For this table we took 12 films with (11-20) faces that contain bismuth and ran PBEsol calculations in GPAW to get their minimum direct gap and surface energy.

| crystal | crystal structure | film | minimum direct gap (eV) | surface energy (J/m²) |
|---|---|---|---|---|
| KBiS2(11-20) | R-3m | 6.1 Å | 0.8 | 0.58 |
| B3BiSbAs(11-20) | P3m1 | 3.7 Å | 1.2 | 0.88 |
| AlInBiP(11-20) | R3m | 8.6 Å | 0.9 | 0.49 |
| TlBiS2(11-20) | R-3m | 8.2 Å | 1.5 | 0.34 |
| SrMg2Bi2(11-20) | P-3m1 | 7.2 Å | 0.5 | 0.61 |
| AlGaBi2(11-20) | P3m1 | 4.5 Å | 1.2 | 0.37 |
| Bi2TeSe(11-20) | R-3m | 4.7 Å | 0.3 | 0.40 |
| In2BiP(11-20) | R3m | 4.4 Å | 1.5 | 0.32 |
| AlBiO3(11-20) | R3c | 8.0 Å | 2.2 | 1.31 |
| MgTiNi2Bi2(11-20) | R3m | 4.3 Å | 0.4 | 1.12 |
| Ga2BiAs(11-20) | R3m | 8.5 Å | 0.6 | 0.43 |
| GaInBi2(11-20) | P3m1 | 6.9 Å | 0.7 | 0.31 |

- Here minimum direct gap did not follow surface energy in either direction in any clear way.
- We grouped together the 3 crystals that contain gallium. Their surface energy averaged 0.37 J/m², while the other crystals averaged 0.67 J/m².
- For surface energy, the range ran from 0.31 J/m² for GaInBi2(11-20) up to 1.31 J/m² for AlBiO3(11-20).